# Calculated maximum atomic spin moment and gap between filled and empty levels for point defects in crystals that contain sodium

Calculated values of the maximum atomic spin moment and gap between filled and empty levels for 8 point defects in crystals that contain sodium are collected in the table. The calculations used LDA in SIESTA. Structures were not relaxed with the method used here but earlier, with PBEsol.

| crystal | crystal structure | defect | max. spin moment of an atom (μB) | gap between filled and empty levels (eV) |
|---|---|---|---|---|
| NaI | rock salt | H interstitial, cell of 33 atoms | 0.5 | 1.226 |
| NaBH4 | P4_2/nmc | H vacancy, cell of 23 atoms | 0.5 | 0.819 |
| NaBiSe2 | R3m | Se interstitial, cell of 33 atoms | 0.9 | 0.101 |
| NaNO3 | R-3c | Na vacancy, cell of 39 atoms | 0.1 | 0.000 |
| Na2TaNbO6 | R-3 | Na-on-Ta antisite, cell of 40 atoms | 0.4 | 0.000 |
| NaPF6 | R-3 | Na vacancy, cell of 31 atoms | 0.1 | 0.000 |
| Na2GeO3 | Cmc2_1 | Sb-doped, cell of 36 atoms | 0.2 | 0.000 |
| Na3AlGeSe | Ima2 | Na vacancy (6-fold site), cell of 23 atoms | 0.3 | 0.000 |

- In most cases, a crystal with a larger maximum atomic spin moment also has a larger gap between filled and empty levels.
- The tendency does not hold for the Se interstitial in NaBiSe2 and the H interstitial in NaI: the Se interstitial in NaBiSe2 has the larger maximum atomic spin moment, 0.9 μB against 0.5 μB, but a smaller gap between filled and empty levels, 0.101 eV against 1.226 eV.
- Splitting the table, the 3 crystals that contain oxygen give a mean maximum atomic spin moment of 0.2 μB and the remaining ones 0.5 μB.